Here we collect 11 point defects in crystals that contain lead and list their change in volume per atom and distance to the site's neighbours. All values were calculated with PBEsol, using the unnamed plane-wave code.

```
crystal      crystal structure                      defect  change in volume (%)  mean distance to neighbours (Å)
SiGe2Pb                  P-4m2   B-doped, cell of 32 atoms                -2.653                           2.1435
TaPbSe2                  P-6m2                       25% W                -1.039                           2.5440
Si3Ge6SnPb2               P31m  Ga-doped, cell of 36 atoms                -2.438                           2.4234
CaMo2PbO8                  I-4                    12.5% Cl                 9.969                           2.4217
GePb2C                   P-4m2                       25% P                -0.950                           2.6749
Sn2Pb4Te5Se               P3m1  Ge-doped, cell of 36 atoms                -1.234                           3.0488
Ge7Pb                     P3m1   P-doped, cell of 32 atoms                -0.249                           2.4545
SrHfTiPbO6                 I-4  Ni-doped, cell of 40 atoms                -1.413                           1.8985
Sn2Pb5Se3S4                 C2   P-doped, cell of 28 atoms                -0.666                           2.8479
MgPb5Se4S2                C2/m  In-doped, cell of 48 atoms                -0.533                           2.9952
Si5Ge5Pb2                 P3m1  Sb-doped, cell of 36 atoms                -0.026                           2.5405
```

The distance to the site's neighbours and the change in volume per atom of these crystals do not follow each other in any clear way. The mean distance to the site's neighbours is 2.8590 Å for the 4 crystals that contain selenium and 2.3653 Å for all the others.